**Results for crystals that contain nickel: maximum atomic spin moment and mean nearest-neighbour distance**

Below are 13 crystals that contain nickel with their maximum atomic spin moment and mean nearest-neighbour distance. The values come from calculations with vdW-DF-C09, run in SIESTA. The mean atomic mass needs no calculation. The formula alone fixes it.

| crystal | structure | max. spin moment of an atom (μB) | mean nearest-neighbour distance (Å) | mean atomic mass (u) |
|---|---|---|---|---|
| NiPtF6 | R-3 | 1.606 | 1.97 | 46.0 |
| FeNi2O3 | P-3m1 | 3.518 | 2.08 | 36.9 |
| KNiF3 | I4/mcm | 1.720 | 2.14 | 31.0 |
| Co2NiPd3Si3 | Pm | 0.422 | 2.31 | 64.5 |
| NiCl2 | R-3m | 1.421 | 2.37 | 43.2 |
| Co2NiCu | Pmm2 | 1.583 | 2.45 | 60.0 |
| MnNi | Amm2 | 1.876 | 2.46 | 56.8 |
| FeCoNiPt | Pmm2 | 2.717 | 2.49 | 92.1 |
| LaCoNiGe2 | P4/mmm | 0.470 | 2.53 | 80.4 |
| Ni3Pt | Cu3Au type | 0.674 | 2.55 | 92.8 |
| FeNiPd2 | P2/m | 2.986 | 2.61 | 81.8 |
| NiPt | WC type | 0.798 | 2.61 | 126.9 |
| NiPt3 | Cu3Au type | 0.726 | 2.71 | 161.0 |

The mean nearest-neighbour distance ranges from 1.97 Å for NiPtF6 to 2.71 Å for NiPt3. Crystals with a larger mean nearest-neighbour distance mostly have a higher mean atomic mass too. Not every pair fits. For KNiF3 the mean nearest-neighbour distance is 2.14 Å, for NiPtF6 it is 1.97 Å, so KNiF3 has the larger mean nearest-neighbour distance. Its mean atomic mass, 31.0 u, is still lower than that of NiPtF6, 46.0 u.

Such calculations leave open whether the crystals can be made. Some of them have not gone beyond paper.